**Crystals of two elements: minimum direct gap, mean nearest-neighbour distance and density**

Calculated minimum direct gap, mean nearest-neighbour distance and density for 17 crystals of two elements. Method: r2SCAN. Code: GPAW 26.7.0.

\begin{tabular}{lrrrr}
\hline
crystal & structure & minimum direct gap (eV) & mean nearest-neighbour distance (Å) & density (g/cm³) \\
\hline
RbI & rock salt & 4.5 & 3.701 & 3.48 \\
TlI & zinc blende & 3.1 & 3.412 & 4.50 \\
TlCl & CsCl type & 2.4 & 3.318 & 7.08 \\
Na3As & Fm-3m & 0.9 & 3.066 & 2.69 \\
Ag2Te & Cmcm & 0.6 & 2.709 & 7.15 \\
BaH2 & rutile & 2.2 & 2.632 & 3.06 \\
SrO & rock salt & 3.9 & 2.585 & 4.98 \\
SnS2 & I-42d & 2.4 & 2.407 & 3.54 \\
GaP & zinc blende & 2.3 & 2.373 & 4.07 \\
Si3Ge & P2\_1/m & 0.5 & 2.369 & 3.13 \\
Si5Ge & Pmma & 0.9 & 2.364 & 2.86 \\
ZnS & P3m1 & 2.7 & 2.327 & 4.17 \\
Au2S & Pn-3m & 2.4 & 2.297 & 9.47 \\
TaN & I4\_1md & 1.0 & 2.215 & 15.00 \\
BeS & zinc blende & 6.2 & 2.113 & 2.35 \\
ZrO2 & P4\_2/nmc & 4.8 & 2.064 & 6.06 \\
WO3 & ReO3 type & 2.0 & 1.897 & 7.04 \\
\hline
\end{tabular}

Largest value of mean nearest-neighbour distance is for RbI (3.701 Å). Smallest is for WO3 (1.897 Å). In this table, mean nearest-neighbour distance does not track density in any visible way. RbI and SnS2 have nearly the same density (3.48 g/cm³ and 3.54 g/cm³). Their mean nearest-neighbour distances differ clearly: 3.701 Å and 2.407 Å.